**Outward shift of the neighbours, maximum shift of a host atom and defect formation energy of point defects in crystals that contain gallium**

Below are 9 point defects in crystals that contain gallium. For each one the table gives the outward shift of the neighbours, maximum shift of a host atom and defect formation energy, as calculated with PET-OMat-S in UPET.

\begin{tabular}{lrrrrr}
\hline
crystal & crystal structure & defect & mean outward shift of neighbours (Å) & max. shift of a host atom (Å) & defect formation energy (eV) \\
\hline
Ga3AsP2 & Cm & P-on-As antisite (site 2 of 2), cell of 36 atoms & -0.07 & 0.08 & -0.191 \\
Ga3InSb2As2 & Pmm2 & Sb vacancy (next to 2 Ga and 2 In), cell of 31 atoms & -0.08 & 0.64 & 1.446 \\
Ga4Sb3As & P3m1 & Ga vacancy (site 3 of 4), cell of 31 atoms & -0.27 & 0.31 & 1.826 \\
GaIn2Sb3 & P3m1 & In vacancy (site 2 of 2), cell of 23 atoms & -0.37 & 0.38 & 2.111 \\
GaMo2C & P6\_3/mmc & Ga vacancy, cell of 31 atoms & 0.00 & 0.05 & 2.146 \\
Ga4AsP3 & P-4m2 & Ga-on-P antisite (site 2 of 2), cell of 32 atoms & 0.08 & 0.08 & 2.317 \\
Ga5InP6 & Pmm2 & P vacancy (site 1 of 4), cell of 23 atoms & -0.12 & 0.26 & 3.162 \\
Ga6SbAs2P3 & P3m1 & Ga vacancy (next to 1 As and 3 P), cell of 35 atoms & -0.12 & 0.31 & 3.179 \\
Al6GaP7 & Cm & P vacancy (site 6 of 7), cell of 41 atoms & -0.10 & 0.18 & 3.653 \\
\hline
\end{tabular}

Of all entries, the Ga-on-P antisite in Ga4AsP3 has the largest outward shift of the neighbours at 0.08 Å, and the In vacancy in GaIn2Sb3 has the smallest outward shift of the neighbours at -0.37 Å. Crystals with a larger maximum shift of a host atom tend to have a smaller outward shift of the neighbours, though there are exceptions. Exceptions exist. Take the Sb vacancy in Ga3InSb2As2: its maximum shift of a host atom, 0.64 Å, is larger than that of the Ga vacancy in Ga4Sb3As, 0.31 Å. Yet its outward shift of the neighbours, -0.08 Å, is larger than that of the Ga vacancy in Ga4Sb3As, -0.27 Å. Of the crystals listed, 4 contain antimony. Their mean outward shift of the neighbours is -0.21 Å, while the others have a mean of -0.04 Å. Every defect is neutral. The energies count atoms as exchanged with the pure elements.